## Computed band gap, density, formation energy and mean nearest-neighbour distance of crystals of space group Pmm2 that contain chlorine

Each row holds one of 9 crystals of space group Pmm2 that contain chlorine. The columns give band gap, density, formation energy and mean nearest-neighbour distance. The values come from calculations with PBE in GPAW 26.7.0.

| crystal | band gap (eV) | density (g/cm³) | formation energy (eV/atom) | mean nearest-neighbour distance (Å) |
|---|---|---|---|---|
| HfHClO | 0.0 | 6.61 | -1.103 | 1.7238 |
| Ag2Hg2BrCl3 | 0.0 | 6.11 | -0.393 | 2.7160 |
| Cs2Pb2I3Cl3 | 1.9 | 4.29 | -1.336 | 3.1261 |
| ZrHClO | 0.0 | 4.18 | -1.275 | 1.7014 |
| Li2Ag2BrCl3 | 2.0 | 4.15 | -1.085 | 2.6631 |
| Na2Ag2BrCl3 | 2.2 | 3.95 | -1.106 | 2.8102 |
| SnHClO | 1.2 | 3.90 | -0.948 | 1.8122 |
| GeHClO | 1.6 | 3.23 | -0.782 | 1.7572 |
| TiHClO | 0.0 | 3.20 | -1.269 | 1.6738 |

Crystals with a larger mean nearest-neighbour distance mostly have a larger band gap as well. The rule has exceptions. One exception is Ag2Hg2BrCl3. Its mean nearest-neighbour distance of 2.7160 Å exceeds the 1.7572 Å of GeHClO. Its band gap, 0.0 eV, is nevertheless smaller than the 1.6 eV of GeHClO.

In the series TiHClO 1.6738 Å, ZrHClO 1.7014 Å, HfHClO 1.7238 Å, one element moves down a group. The mean nearest-neighbour distance grows with every step. Of the crystals in the table, Cs2Pb2I3Cl3 has the largest mean nearest-neighbour distance, at 3.1261 Å. The smallest mean nearest-neighbour distance belongs to TiHClO, at 1.6738 Å.